## Calculated effective electron mass, effective hole mass and band gap for crystals that contain phosphorus

Below are the effective electron mass, effective hole mass and band gap for 14 crystals that contain phosphorus, calculated with LDA as implemented in SIESTA. These calculations start from structures that had already been relaxed with r2SCAN. The mean atomic mass given in the table is derived from the formula alone. The band gaps from LDA are generally smaller than what is measured.

```
crystal	electron mass (mₑ)	hole mass (mₑ)	mean atomic mass (u)	band gap (eV)
Si2PN3 (P2_1)	0.542	0.74	21.5	2.0
AlInP2 (R3m)	0.355	0.25	50.9	1.2
Al3GaInP5 (R3m)	0.351	0.31	42.0	1.0
Al4SbAs2P (R3m)	0.329	0.26	51.3	0.5
Ag3PS4 (Pmn2_1)	0.221	0.89	60.4	1.1
Al4GaP4N (Imm2)	0.197	0.42	31.6	0.5
Ba2Sr2P2O (I4/mmm)	0.189	0.27	75.4	0.6
Ga5InP6 (P3m1)	0.165	0.25	54.1	1.1
AlGa4In3P8 (Pm)	0.112	0.20	56.1	1.0
Al2In6AsP7 (P3m1)	0.076	0.19	64.7	0.9
GaInP2 (Amm2)	0.069	0.15	61.6	0.9
Ga4In4AsP7 (Pm)	0.057	0.13	64.4	0.8
AlIn5As2P4 (P3m1)	0.039	0.11	72.9	0.4
Ga4In4As3P5 (Amm2)	0.036	0.08	69.9	0.4
```

There is a general tendency for the effective electron mass to be larger where the effective hole mass is larger, with some exceptions. The trend breaks for Al4GaP4N relative to AlInP2, where a larger effective hole mass (0.42 mₑ rather than 0.25 mₑ) comes with an effective electron mass that is smaller, namely 0.197 mₑ rather than 0.355 mₑ. Likewise, the effective hole mass of Ag3PS4 is larger than that of Al3GaInP5 (0.89 mₑ compared with 0.31 mₑ), although its effective electron mass (0.221 mₑ) is smaller than the 0.351 mₑ found for Al3GaInP5. Splitting the table, the 9 crystals that contain indium come to a mean effective electron mass of 0.140 mₑ, and the others to 0.296 mₑ. Si2PN3 has the largest effective electron mass in the table at 0.542 mₑ, while Ga4In4As3P5 has the smallest at 0.036 mₑ.